This entry covers 8 oxygen vacancies in crystals that contain oxygen. Their density of states near the Fermi level and maximum shift of a host atom come from PBEsol calculations run in VASP 6.6.1.

| crystal | crystal structure | defect | DOS within 0.4 eV of the Fermi level (states/eV per atom) | max. shift of a host atom (Å) |
|---|---|---|---|---|
| Ba2HfNbO6 | P4/mmm | O vacancy (next to 1 Hf and 1 Nb), cell of 29 atoms | 0.3 | 0.04 |
| Ba3Ti2TaO9 | P4/mmm | O vacancy (site 2 of 4), cell of 29 atoms | 0.3 | 0.09 |
| Hf2CO | R-3m | O vacancy, cell of 27 atoms | 0.3 | 0.05 |
| ReTcO6 | P4/mmm | O vacancy (next to 2 Re), cell of 31 atoms | 0.3 | 0.16 |
| ZrHfTa2O8 | Pm | O vacancy (next to 1 Hf, 1 Ta and 2 Zr), cell of 23 atoms | 0.4 | 0.16 |
| Li3Ti8O16 | P-4m2 | O vacancy (site 2 of 4), cell of 26 atoms | 0.4 | 0.05 |
| MgTi4O8 | R-3m | O vacancy (3-fold site), cell of 25 atoms | 0.5 | 0.25 |
| Ti3NbO8 | Cmmm | O vacancy (site 2 of 3), cell of 23 atoms | 0.5 | 0.41 |

As a rule, the density of states near the Fermi level and the maximum shift of a host atom go up together here, though not in every case. The O vacancy in Li3Ti8O16 and the O vacancy in ReTcO6 go against this: the O vacancy in Li3Ti8O16 has a density of states near the Fermi level of 0.4 states/eV per atom and the O vacancy in ReTcO6 one of 0.3 states/eV per atom, but the maximum shift of a host atom is 0.05 Å for the O vacancy in Li3Ti8O16 and 0.16 Å for the O vacancy in ReTcO6, so that of the O vacancy in Li3Ti8O16 is smaller. On average, the maximum shift of a host atom comes to 0.08 Å for the 3 crystals that contain hafnium and to 0.19 Å for the remaining ones. The largest maximum shift of a host atom belongs to the O vacancy in Ti3NbO8, and the smallest to the O vacancy in Ba2HfNbO6.